## Summary: outward shift of the neighbours and defect formation energy of point defects in crystals that contain arsenic

Using MACE with MACE-MPA-0, I calculated the outward shift of the neighbours and defect formation energy of 9 point defects in crystals that contain arsenic, and these are the values.

```
crystal     crystal structure                                                                                                 defect  mean outward shift of neighbours (Å)  defect formation energy (eV)
Al2Ga3As4P                R3m                                              P-on-Al antisite (next to 1 As and 3 P), cell of 30 atoms                                   0.0                          2.51
SrNi2As2               I4/mmm                                    As vacancy, +3% biaxial strain in the (001) plane, cell of 24 atoms                                   0.6                          1.38
Ca3AsCl3                Pm-3m                                                                    Cl-on-As antisite, cell of 28 atoms                                   0.1                          0.25
Al5GaAs6                 Pmm2                                                             Al vacancy (site 1 of 3), cell of 23 atoms                                   0.2                          3.29
GaAlAs2                  P3m1  Al-on-As antisite (next to 3 Al and 1 Ga), −0.8% biaxial strain in the (0001) plane, cell of 36 atoms                                   0.1                          2.39
Al4Sb3As                   Cm                                                             Al vacancy (site 4 of 4), cell of 31 atoms                                  -0.3                          1.57
NaCuAs               P6_3/mmc                                                                           Na vacancy, cell of 23 atoms                                   0.0                          1.99
Al3Sb2As                 Imm2                                                                    As-on-Sb antisite, cell of 30 atoms                                  -0.2                         -0.56
In6SbAs2P3              P-4m2                                                                    Sb-on-As antisite, cell of 24 atoms                                   0.1                          0.47
```

The largest outward shift of the neighbours I found is that of the As vacancy in SrNi2As2 (0.6 Å). The smallest outward shift of the neighbours is that of the Al vacancy in Al4Sb3As (-0.3 Å). There is no clear pattern connecting the defect formation energy with the outward shift of the neighbours in these data. The pure elements serve as the reference for exchanged atoms, and all defects are neutral.